Films with (001) faces: work function, density of states near the Fermi level, surface energy and mean nearest-neighbour distance

The table listed the work function, density of states near the Fermi level, surface energy and mean nearest-neighbour distance of 14 films with (001) faces, calculated with r2SCAN in the unnamed plane-wave code.

```
crystal       crystal structure    film  work function (eV)  DOS within 0.2 eV of the Fermi level (states/eV per atom)  surface energy (J/m²)  mean nearest-neighbour distance (Å)
TiNiSi(001)                Pnma  10.4 Å                 3.9                                                       0.73                   2.83                                 2.38
Al2CoNi(001)               P2_1  13.7 Å                 4.5                                                       0.63                   2.70                                 2.37
TiSi(001)                  Pnma   7.4 Å                 4.1                                                       0.94                   2.58                                 2.45
TiW(001)                 P2_1/m  15.4 Å                 3.4                                                       1.26                   2.50                                 2.65
Ta2C(001)                 Fd-3m   6.6 Å                 4.2                                                       0.64                   2.45                                 2.15
Ti(001)                     fcc  18.3 Å                 4.0                                                       1.80                   1.78                                 2.85
Pd(001)                     fcc  17.6 Å                 5.1                                                       2.01                   1.75                                 2.75
Pd2Pt(001)               I4/mmm  11.9 Å                 5.0                                                       1.80                   1.74                                 2.75
Ti2AlO5(001)               Cmcm   9.7 Å                 3.1                                                       0.47                   1.60                                 1.84
Ni3Sn2(001)                Pnma   8.2 Å                 4.7                                                       0.68                   1.26                                 2.50
NiPdGe(001)              P4/nmm  18.6 Å                 4.4                                                       0.17                   1.17                                 2.41
NiSi(001)                 P2_13   9.0 Å                 4.8                                                       0.28                   0.90                                 2.31
Sr2VO4(001)              I4/mmm  18.8 Å                 2.0                                                       0.31                   0.73                                 2.11
Sr2AlO4(001)             I4/mmm  18.7 Å                 4.2                                                       1.05                   0.67                                 2.09
```

Pd(001) showed the highest density of states near the Fermi level in the table (2.01 states/eV per atom), while the lowest density of states near the Fermi level, 0.17 states/eV per atom, was found for NiPdGe(001). The crystals with the higher density of states near the Fermi level generally also had the larger mean nearest-neighbour distance. Compared with NiPdGe(001), Sr2AlO4(001) had a higher density of states near the Fermi level, 1.05 states/eV per atom against 0.17 states/eV per atom, but a smaller mean nearest-neighbour distance, 2.09 Å against 2.41 Å, contrary to the tendency. Taken separately, the 5 crystals that contain nickel averaged 0.50 states/eV per atom in density of states near the Fermi level, while the others averaged 1.14 states/eV per atom.